**The density and mean nearest-neighbour distance of crystals that contain silicon**

Using SevenNet 0.13.0 and SevenNet-l3i5, I worked out the density and mean nearest-neighbour distance of 7 crystals that contain silicon. The results are gathered in the table. The mean atomic mass in the table follows from the formula alone, not from any calculation.

| crystal | structure | density (g/cm³) | mean nearest-neighbour distance (Å) | mean atomic mass (u) |
|---|---|---|---|---|
| TiSi | Pnma | 4.2 | 2.4841 | 37.98 |
| ZrSiO4 | P2_12_12 | 4.9 | 1.8286 | 30.55 |
| MgMn2Ni4Si | R-3m | 6.8 | 2.4244 | 49.63 |
| Si5PbN8 | R-3m | 5.6 | 1.8585 | 32.83 |
| HfTiW2Si4 | Pmm2 | 9.3 | 2.5892 | 88.30 |
| NbCo2NiSi2 | Pmn2_1 | 7.3 | 2.3514 | 54.27 |
| V3Si | Pm-3n | 5.8 | 2.4234 | 45.23 |

- I see a general tendency for the mean atomic mass to be higher when the density is higher. It is a tendency, not a law.
- The tendency does not hold for ZrSiO4 compared with TiSi. Although the density of ZrSiO4 is higher (4.9 g/cm³ against 4.2 g/cm³), its mean atomic mass, 30.55 u, is lower than the 37.98 u of TiSi.
- The atoms of TiSi are heavier on average, yet it is less dense than ZrSiO4. The reason is that they take up more room: 14.92 Å³ per atom against 10.39 Å³. Density is the mean atomic mass divided by the volume per atom, so the extra volume more than cancels the extra mass.
- Of all the crystals in the table, HfTiW2Si4 has the highest density, 9.3 g/cm³. The lowest density, 4.2 g/cm³, belongs to TiSi.